# Calculated gap between filled and empty levels and maximum atomic spin moment of point defects in crystals that contain silicon

Using Quantum ESPRESSO 7.5, the gap between filled and empty levels and maximum atomic spin moment were calculated at the PBE level for 10 point defects in crystals that contain silicon, and the values are summarised in the following table.

```
crystal	crystal structure	defect	gap between filled and empty levels (eV)	max. spin moment of an atom (μB)
TiSi2O6	C222	Ga-doped, cell of 36 atoms	0.000	0.10
Zn2SiO4	I-42d	Ga-doped, cell of 28 atoms	0.000	0.12
MgZnSi2O6	R3	25% Ga	0.000	0.13
Si3Ge2O10	C2	Al-doped, cell of 30 atoms	0.000	0.14
LaNbSi2O8	I-4m2	Nb-on-Si antisite (site 1 of 2), cell of 36 atoms	0.035	0.18
NbSi2BiO8	I-4m2	V-doped, cell of 36 atoms	0.028	0.27
Si2GeSnO8	Cmmm	Si vacancy, cell of 23 atoms	0.000	0.50
SiSn3O8	Cmmm	N-doped, cell of 24 atoms	1.008	0.62
TiSiO4	I4_1md	16.7% V	0.655	0.78
Ni2SiO4	spinel	Si vacancy, cell of 27 atoms	0.039	1.42
```

The Si vacancy in Ni2SiO4 shows the largest maximum atomic spin moment (1.42 μB) and Ga-doped TiSi2O6 the smallest (0.10 μB). Crystals with a larger maximum atomic spin moment generally have a larger gap between filled and empty levels as well. The comparison of the Si vacancy in Si2GeSnO8 with the Nb-on-Si antisite in LaNbSi2O8 runs counter to this trend. Although the Si vacancy in Si2GeSnO8 has the larger maximum atomic spin moment of the two (0.50 μB against 0.18 μB), its gap between filled and empty levels is smaller (0.000 eV against 0.035 eV).